### Computed surface energy, mean nearest-neighbour distance and work function in films that contain zinc

Calculations with r2SCAN, performed in the unnamed plane-wave code, provide the surface energy, mean nearest-neighbour distance and work function of the 9 films that contain zinc gathered in the following table.

| crystal | crystal structure | film | surface energy (J/m²) | mean nearest-neighbour distance (Å) | work function (eV) |
|---|---|---|---|---|---|
| Mg2ZnCdO4(010) | Amm2 | 4.0 Å | 3.25 | 1.918 | 4.9 |
| MgZnO2(100) | Cmmm | 7.9 Å | 3.17 | 1.893 | 6.1 |
| Mg3Zn2O5(100) | C2/m | 8.6 Å | 2.87 | 1.971 | 5.1 |
| MgZn4O5(100) | C2/m | 8.7 Å | 2.25 | 1.976 | 4.9 |
| ScZnPd(100) | Cmcm | 8.5 Å | 1.55 | 2.647 | 4.0 |
| Th3LaZn2(110) | Fmm2 | 7.3 Å | 1.14 | 2.990 | 3.1 |
| LaMg2Zn2(100) | I4/mmm | 8.6 Å | 0.98 | 2.730 | 3.3 |
| SrZnAu5(100) | I-4m2 | 7.1 Å | 0.87 | 2.758 | 4.5 |
| Mg2ZnAg(110) | Heusler | 9.4 Å | 0.84 | 2.836 | 4.0 |

Of all entries, MgZnO2(100) shows the largest work function and Th3LaZn2(110) the smallest. On the whole, the mean nearest-neighbour distance is smaller where the work function is larger, although the trend is not strict. Not every pair follows this pattern. Although SrZnAu5(100) has a larger work function than ScZnPd(100), 4.5 eV versus 4.0 eV, its mean nearest-neighbour distance of 2.758 Å is larger than that of ScZnPd(100), which is 2.647 Å. The 4 crystals that contain oxygen have a mean work function of 5.2 eV, compared with 3.8 eV for the rest.